Collected here are the elastic constant C44, density and maximum zone-centre phonon frequency without LO shift of 7 crystals of four elements, as obtained from PET-OMat-S calculations in UPET.

| crystal | structure | C44 (GPa) | density (g/cm³) | max. phonon at Γ, no LO shift (cm⁻¹) |
|---|---|---|---|---|
| TaNbVC3 | P3m1 | 209.87 | 9.430 | 633.1 |
| Li2Al4NiPt | R-3m | 54.83 | 5.808 | 448.5 |
| Al4Ni3Cu2Ir | P3m1 | 42.42 | 7.199 | 380.2 |
| Y2ZnSnS6 | P-6m2 | 32.27 | 3.780 | 343.2 |
| Mg2ZrVS6 | R3 | 24.55 | 3.188 | 346.4 |
| NiPdTeSe | P3m1 | 13.13 | 8.247 | 191.6 |
| Ca2Hg2SbAs | P4mm | 5.98 | 5.955 | 196.8 |

TaNbVC3 has the highest elastic constant C44 in the table, 209.87 GPa, and Ca2Hg2SbAs the lowest elastic constant C44, 5.98 GPa. Where the maximum zone-centre phonon frequency without LO shift is higher, the elastic constant C44 is mostly higher too. Compared with Y2ZnSnS6, Mg2ZrVS6 has the higher maximum zone-centre phonon frequency without LO shift (346.4 cm⁻¹ against 343.2 cm⁻¹). Even so, its elastic constant C44 is lower: 24.55 GPa against 32.27 GPa.